# Outward shift of the neighbours, maximum shift of a host atom and density of states near the Fermi level across point defects in crystals that contain niobium

Here are 9 point defects in crystals that contain niobium, each with its outward shift of the neighbours, maximum shift of a host atom and density of states near the Fermi level. The numbers come from calculations with PBEsol, run in VASP.

| crystal | crystal structure | defect | mean outward shift of neighbours (Å) | max. shift of a host atom (Å) | DOS within 0.4 eV of the Fermi level (states/eV per atom) |
|---|---|---|---|---|---|
| NbV2WO8 | Cmm2 | V vacancy (site 1 of 2), cell of 23 atoms | 0.12 | 0.177 | 0.380 |
| LiNb2O4 | Pnnm | O vacancy (4-fold site), cell of 27 atoms | 0.07 | 0.280 | 0.491 |
| NbMoC2 | P-3m1 | Nb-on-Mo antisite, cell of 36 atoms | 0.03 | 0.062 | 0.567 |
| Nb4CN3 | P-3m1 | C vacancy, cell of 31 atoms | 0.02 | 0.036 | 0.327 |
| NbSi2 | P6_222 | Si-on-Nb antisite, cell of 27 atoms | 0.01 | 0.288 | 0.327 |
| Ta2NbC3 | P-3m1 | Nb-on-Ta antisite, cell of 24 atoms | 0.01 | 0.012 | 0.323 |
| TaNbCN | P3m1 | Ta-on-Nb antisite, cell of 36 atoms | −0.01 | 0.071 | 0.556 |
| HfTi2Nb2N5 | C2/m | Hf-on-Nb antisite, cell of 30 atoms | −0.02 | 0.097 | 0.391 |
| TaNbAl6 | C2/m | Al vacancy (next to 8 Al, 3 Nb and 1 Ta), cell of 23 atoms | −0.05 | 0.139 | 0.386 |

For this set of crystals, the density of states near the Fermi level does not track the maximum shift of a host atom.